A look at densities of states near the Fermi level in crystals that contain hydrogen

For 10 crystals that contain hydrogen, the densities of states near the Fermi level listed here come from calculations with revTPSS, carried out in VASP. All values refer to crystal structures that were relaxed beforehand with PBEsol. Unlike the other columns, the mean atomic mass needs no calculation of this kind, since it comes straight from the formula.

```
crystal,structure,mean atomic mass (u),DOS within 0.2 eV of the Fermi level (states/eV per atom)
Tl4NiPtH4,P4/mmm,107.53,0.21
CsTlH2,R-3m,84.83,0.17
Ag2PtH2,Immm,82.57,0.13
BaInCuH6,F-43m,35.75,0.12
BaGaCuH6,F-43m,30.74,0.11
InH2F,P4/mmm,33.96,0.06
SrIn2H2,P-3m1,63.86,0.06
SrAl2H2,P-3m1,28.72,0.05
BaAlCuH6,F-43m,25.99,0.05
SrGa2H2,P-3m1,45.82,0.05
```

Taken as a group, the 3 crystals that contain strontium reach an average density of states near the Fermi level of 0.05 states/eV per atom, whereas the rest average 0.12 states/eV per atom. As a rule, crystals with a higher mean atomic mass here also have a higher density of states near the Fermi level, though the pattern is not without exceptions. The comparison between SrGa2H2 and BaGaCuH6 breaks the pattern. The mean atomic mass is 45.82 u for SrGa2H2 and 30.74 u for BaGaCuH6, but the density of states near the Fermi level of SrGa2H2, 0.05 states/eV per atom, is lower than the 0.11 states/eV per atom found for BaGaCuH6.